The table gives calculated Debye temperature and volume per atom for 14 crystals that contain mercury. The calculations were done in the unnamed plane-wave code at the PBEsol level.

| crystal | structure | elastic Debye temperature (K) | volume per atom (Å³) |
|---|---|---|---|
| HgP4 | P2_1/c | 242.8 | 20.833 |
| In2HgTe4 | I-42m | 152.9 | 34.233 |
| Mg2ZnHgTe3S | Cm | 188.3 | 29.345 |
| Hg3PbS4 | P-43m | 112.0 | 27.459 |
| HgSe | wurtzite | 144.4 | 28.864 |
| HgCdTe2 | R3m | 147.2 | 34.337 |
| CuAgHgSnSe4 | I-4 | 183.0 | 25.663 |
| AlAgHg2Se4 | I-42m | 174.7 | 26.375 |
| ZnCd3HgSe5 | Cm | 186.3 | 27.001 |
| Tl2HgSiTe4 | I-42m | 128.2 | 30.265 |
| Li2HgSiSe4 | Ama2 | 193.6 | 23.890 |
| Cu2HgSiTeSeS2 | Cm | 242.6 | 21.595 |
| Mg2Zn2HgSe5 | I-4m2 | 219.3 | 25.068 |
| CaHgO2 | R-3m | 217.3 | 16.991 |

- Of all the crystals in the table, HgCdTe2 has the largest volume per atom (34.337 Å³) and CaHgO2 the smallest (16.991 Å³).
- Crystals with a larger volume per atom mostly have a lower Debye temperature.
- This does not hold for In2HgTe4 and Hg3PbS4, though: the volume per atom of In2HgTe4 is larger (34.233 Å³ compared with 27.459 Å³), yet its Debye temperature is higher than that of Hg3PbS4 (152.9 K compared with 112.0 K).
- If we only looked at the volume per atom, Hg3PbS4 and ZnCd3HgSe5 would seem alike (27.459 Å³ and 27.001 Å³), but the Debye temperature separates them clearly (112.0 K against 186.3 K).